**Calculated Fermi velocity and density of states near the Fermi level of crystals of two elements**

The Fermi velocity and density of states near the Fermi level of 8 crystals of two elements appear in the table that follows. They come from calculations with PBEsol, carried out in FLEUR MaX-R8.1. Before these calculations were made, each structure was relaxed using PBE. The mean atomic mass listed here is fixed by the formula and is not part of the computed data.

| crystal | structure | mean Fermi velocity (×10⁵ m/s) | mean atomic mass (u) | DOS within 0.2 eV of the Fermi level (states/eV per atom) |
|---|---|---|---|---|
| ErLu | WC type | 0.5 | 171 | 8.6 |
| MnRu3 | Pmmm | 3.9 | 90 | 1.1 |
| NbAu | P4/mmm | 5.2 | 145 | 1.0 |
| CrSi2 | fluorite | 4.5 | 36 | 0.7 |
| LiCd | WC type | 9.5 | 60 | 0.4 |
| Li3In | Fm-3m | 8.4 | 34 | 0.4 |
| TaB2 | P6/mmm | 8.6 | 68 | 0.3 |
| Al2Au | antifluorite | 10.9 | 84 | 0.3 |

As a general tendency, where the density of states near the Fermi level is higher, the Fermi velocity is lower. This does not hold for every pair. Although the density of states near the Fermi level of NbAu (1.0 states/eV per atom) is higher than that of CrSi2 (0.7 states/eV per atom), the Fermi velocity of NbAu is higher: 5.2 ×10⁵ m/s against 4.5 ×10⁵ m/s.